### Progress table: density of states near the Fermi level and work function of films that contain oxygen

The table below lists the density of states near the Fermi level and work function I have calculated so far for 8 films that contain oxygen, using WC in SIESTA. For the structures I used geometries previously relaxed with PBE.

```
crystal        crystal structure    film  DOS within 0.2 eV of the Fermi level (states/eV per atom)  work function (eV)
VMnO4(100)                Pmn2_1   7.2 Å                                                       0.19                 5.5
TiCrO4(010)                 Cmmm   9.7 Å                                                       0.30                 5.9
VWO4(010)                   Cmmm   6.9 Å                                                       0.52                 5.3
TiNbO4(010)                 Cmmm  13.6 Å                                                       0.58                 4.5
V2O3(0001)                  R-3c   4.8 Å                                                       0.65                 2.7
SrCuO2(001)                 Cmcm   6.0 Å                                                       0.73                 3.2
HfNbO4(001)               I4_1/a   7.8 Å                                                       0.84                 3.7
MgPtO2(11-20)               R-3m   8.9 Å                                                       1.11                 4.3
```

- Broadly, a crystal with a higher density of states near the Fermi level has a smaller work function in these results.
- The trend fails for MgPtO2(11-20) and V2O3(0001). MgPtO2(11-20) leads in density of states near the Fermi level, 1.11 states/eV per atom to 0.65 states/eV per atom, and yet its work function of 4.3 eV is larger than the 2.7 eV of V2O3(0001).
- I find the largest work function for TiCrO4(010), at 5.9 eV, and the smallest work function for V2O3(0001), at 2.7 eV.